**Calculated band gap and lattice parameter c of crystals of space group R-3m that contain hydrogen**

The table lists band gap and lattice parameter c for 9 crystals of space group R-3m that contain hydrogen, calculated with PBEsol in SIESTA.

| crystal | band gap (eV) | c (Å) |
|---|---|---|
| Mn2HN | 0.0 | 13.5430 |
| AgHF2 | 1.5 | 13.7635 |
| KHF2 | 6.7 | 14.2696 |
| Li2HCl | 3.9 | 16.0768 |
| TiZnH6 | 0.0 | 12.9137 |
| Na2HCl | 3.9 | 18.3670 |
| LiHF2 | 8.0 | 13.1855 |
| NaHF2 | 6.9 | 13.6306 |
| Ag2HCl | 0.2 | 18.1136 |

Mn2HN and NaHF2 have nearly the same lattice parameter c (13.5430 Å and 13.6306 Å) but clearly different band gaps (0.0 eV and 6.9 eV). Sorting the entries by lattice parameter c does not produce any clear trend in band gap. Of the crystals listed, 4 contain fluorine. Their mean band gap is 5.8 eV, against 1.6 eV for the others.